## Computed mean nearest-neighbour distance and density of states near the Fermi level of crystals that contain copper

This record gives calculated mean nearest-neighbour distance and density of states near the Fermi level for 17 crystals that contain copper. The calculations were run in CP2K with LDA.

```
crystal                    mean nearest-neighbour distance (Å)  DOS within 0.2 eV of the Fermi level (states/eV per atom)
Cu2IBr3 (P-6m2)                                         2.4668                                                      0.985
CuS (P6_3mc)                                            2.2026                                                      0.737
YCu (CsCl type)                                         2.9269                                                      0.578
TiAl2Cu (Pmn2_1)                                        2.5544                                                      0.512
CuBiS2 (R3m)                                            2.3605                                                      0.479
Al2Ni3Cu3 (Pmm2)                                        2.4779                                                      0.469
TiAlCu2 (Heusler)                                       2.5539                                                      0.414
KCu4S3 (P4/mmm)                                         2.4047                                                      0.412
CuBiTe2 (R-3m)                                          2.8672                                                      0.358
Al2NiCu4Ag (Pm)                                         2.5133                                                      0.340
AlCu (P2/m)                                             2.5137                                                      0.316
CaCu2Si2 (I4/mmm)                                       2.4850                                                      0.292
Mg4CuO5 (I4/mmm)                                        2.0838                                                      0.289
NiCu2Ag3Sb2 (R3m)                                       2.6481                                                      0.236
AlCuTe2 (Amm2)                                          2.6579                                                      0.230
ZnCuO2 (P4mm)                                           1.9387                                                      0.221
LaCuO3 (cubic perovskite)                               2.0596                                                      0.215
```

The mean nearest-neighbour distance and the density of states near the Fermi level appeared unrelated for this set. The mean nearest-neighbour distance was largest for YCu (2.9269 Å) and smallest for ZnCuO2 (1.9387 Å).